# Calculated mean nearest-neighbour distance, ionisation energy and electron affinity of films that contain indium

For 11 films that contain indium, the mean nearest-neighbour distance, ionisation energy and electron affinity were calculated with PBEsol, using GPAW 26.7.0. The results are given in the table below.

```
crystal	crystal structure	film	mean nearest-neighbour distance (Å)	ionisation energy (eV)	electron affinity (eV)
Sc3In2N5(001)	–	11 Å, In at the surface	2.23	4.1	3.96
GaIn4Sb5(100)	Imm2	9.1 Å	2.74	4.6	3.91
GaIn3Sb2As2(010)	Cm	8.8 Å	2.59	4.7	3.95
Ga2InAs3(100)	Imm2	8.2 Å	2.48	5.0	3.97
AlGaInAs3(11-20)	P3m1	8.2 Å	2.48	5.1	4.08
Al3Ga2InAs6(010)	Cm	12.2 Å	2.46	5.2	4.30
Al5InAs6(010)	Cm	18.3 Å	2.46	5.3	4.41
AgInTe2(11-20)	P3m1	4.6 Å	2.69	5.4	3.71
AlInP2(11-20)	R3m	6.0 Å	2.39	5.5	4.94
Al2InP3(010)	Imm2	17.8 Å	2.38	5.5	4.58
AlInS3(11-20)	R3c	12.6 Å	2.39	6.1	5.09
```

In most cases, a higher ionisation energy goes together with a larger electron affinity. Comparing AgInTe2(11-20) with Ga2InAs3(100) shows an exception. The ionisation energy of AgInTe2(11-20) is higher (5.4 eV against 5.0 eV), while its electron affinity is smaller (3.71 eV against 3.97 eV). The electron affinity ranges from 3.71 eV for AgInTe2(11-20) to 5.09 eV for AlInS3(11-20). Splitting the table by whether the crystals contain aluminium gives 6 crystals with a mean electron affinity of 4.57 eV, and a mean of 3.90 eV for the rest.